Using GPAW with PBEsol+D4, we obtained the volume per atom and density of 9 crystals of two elements, listed below. Mean atomic masses are taken from the chemical formulas rather than from the calculations.

```
crystal	structure	mean atomic mass (u)	volume per atom (Å³)	density (g/cm³)
AlCo3	Cu3Au type	50.95	10.8	7.80
NiPt	P4/mmm	126.89	12.7	16.55
CuAu	P4/mmm	130.26	14.2	15.29
TiAl	WC type	37.42	16.0	3.89
Ti3Nb	Cu3Au type	59.13	16.7	5.87
Li2Se	antifluorite	30.95	17.3	2.98
Ta2Se	P4/nmm	146.96	18.0	13.55
NaCl	CsCl type	29.22	20.0	2.42
Na2S	antifluorite	26.01	22.6	1.91
```

- Crystals with a higher density tend to have a smaller volume per atom.
- Compare Ta2Se and TiAl: the density is higher for Ta2Se (13.55 g/cm³ against 3.89 g/cm³), while the volume per atom of Ta2Se is larger (18.0 Å³ against 16.0 Å³).
- Density is mean atomic mass over volume per atom, so the heavier atoms of Ta2Se (146.96 u against 37.42 u for TiAl) make it the denser crystal despite its larger volume per atom.
- Na2S shows the largest volume per atom in the table, at 22.6 Å³, while AlCo3 shows the smallest, at 10.8 Å³.